## Data for sheets that contain platinum: calculated band gap and mean nearest-neighbour distance

The following data cover 8 sheets that contain platinum. For each, the table gives the band gap and mean nearest-neighbour distance, calculated with PBE in CP2K 2026.2.

```
crystal    band gap (eV)  mean nearest-neighbour distance (Å)
Pd2PtSeS5            1.3                                 2.42
TaPtS4               0.0                                 2.44
TaPtSeS3             0.0                                 2.44
Pt4Se5S3             1.4                                 2.46
TaPtTeS3             0.0                                 2.47
CuPt3Se4             0.0                                 2.47
Pt3GeSe4             0.2                                 2.50
PtTeS                0.0                                 2.55
```

For these crystals the mean nearest-neighbour distance and the band gap appear unrelated, at least in any way that is clear from the table. Among these crystals the mean nearest-neighbour distance is largest for PtTeS and smallest for Pd2PtSeS5, with values of 2.55 Å and 2.42 Å.